Computed density and volume per atom for a set of crystals that contain aluminium

The table lists the density and volume per atom of 13 crystals that contain aluminium, calculated with SevenNet-l3i5 in SevenNet 0.13.0.

| crystal | structure | density (g/cm³) | volume per atom (Å³) |
|---|---|---|---|
| AlIn2Bi2P | I-4m2 | 5.8 | 33.437 |
| AlBP2 | R3m | 2.7 | 15.553 |
| ZnAlRe2 | P4/mmm | 13.1 | 14.674 |
| AlGaIn2N4 | R3m | 5.8 | 13.586 |
| Al3CoNiPt | Amm2 | 8.4 | 12.900 |
| Zr4Al3C6 | P6_3/mmc | 5.3 | 12.487 |
| Al2Co2Pt | I4/mmm | 9.8 | 12.434 |
| YSc3AlN5 | Cm | 4.5 | 11.722 |
| AlNi2 | P-3m1 | 6.9 | 11.539 |
| AlN | wurtzite | 3.2 | 10.627 |
| AlInO3 | cubic perovskite | 6.1 | 10.266 |
| MgZnAl4O8 | Cm | 3.8 | 10.047 |
| ScAlGaN3 | Imm2 | 5.1 | 10.036 |

Sorting by density does not bring the values of volume per atom into any recognizable order. The density of a crystal is the mean atomic mass over the volume per atom. For mass in u and volume in Å³, the factor 1.6605 converts the quotient to g/cm³. Of the crystals listed, ZnAlRe2 has the highest density (13.1 g/cm³) and AlBP2 the lowest (2.7 g/cm³).